This table contains calculated values of electron affinity and mean nearest-neighbour distance for 10 sheets that contain hafnium. All calculations were done in GPAW 26.7.0 using PBE.

| crystal | electron affinity (eV) | mean nearest-neighbour distance (Å) |
|---|---|---|
| Hf3TeSe5 | 4.878 | 2.70 |
| Hf3TeS5 | 4.929 | 2.59 |
| Hf3Se5S | 4.954 | 2.63 |
| Hf6TeSe10S | 4.968 | 2.67 |
| Hf3Se2S4 | 5.028 | 2.58 |
| ZrHf3SeS7 | 5.144 | 2.57 |
| ZrHf2S6 | 5.179 | 2.56 |
| Hf2TiSe3S3 | 5.265 | 2.52 |
| Hf2Sn2TeSe4S3 | 5.721 | 2.59 |
| HfSnSeS3 | 6.176 | 2.58 |

With 6.176 eV, HfSnSeS3 has the largest electron affinity in the table, while Hf3TeSe5 has the smallest, 4.878 eV. For most crystals in the table, a larger electron affinity corresponds to a smaller mean nearest-neighbour distance.

Hf2Sn2TeSe4S3 has a larger electron affinity than ZrHf3SeS7 (5.721 eV against 5.144 eV), but its mean nearest-neighbour distance is larger (2.59 Å against 2.57 Å). The same kind of exception occurs for HfSnSeS3 and ZrHf2S6. Although HfSnSeS3 has the larger electron affinity of the two (6.176 eV against 5.179 eV), its mean nearest-neighbour distance is larger: 2.58 Å against 2.56 Å.